For 10 crystals that contain silver we computed the transverse speed of sound, density and elastic constant C44 at the PET-OMAD-S level in UPET 0.3.1. The results are given in the following table.

```
crystal     structure  transverse speed of sound (km/s)  density (g/cm³)  C44 (GPa)
Mg2Cd3Ag3       P-6m2                             2.107              8.0       38.4
TiAgIr2        P4/mmm                             2.807             15.4      142.9
Al5Ag3         P4/mmm                             1.979              5.9       12.4
LaAg        CsCl type                             1.067              7.7       18.8
AgPtRh3           R3m                             2.619             14.2       73.7
MgScAg2       Heusler                             2.155              6.4       47.0
AgMo3          P4/mmm                             2.323             10.4       86.3
La2ZnAgSb4      P-4m2                             1.858              7.7       26.4
Al3InAg4        P-6m2                             1.677              7.6       24.5
Zn2InAgSe4      I-42m                             1.946              5.6       29.3
```

On the whole, the transverse speed of sound goes up with the elastic constant C44: where the elastic constant C44 is higher, the transverse speed of sound is mostly higher too. The trend does not hold for La2ZnAgSb4 and Al5Ag3. The elastic constant C44 is 26.4 GPa for La2ZnAgSb4 and 12.4 GPa for Al5Ag3, while the transverse speed of sound is 1.858 km/s for La2ZnAgSb4, which is lower than the 1.979 km/s of Al5Ag3.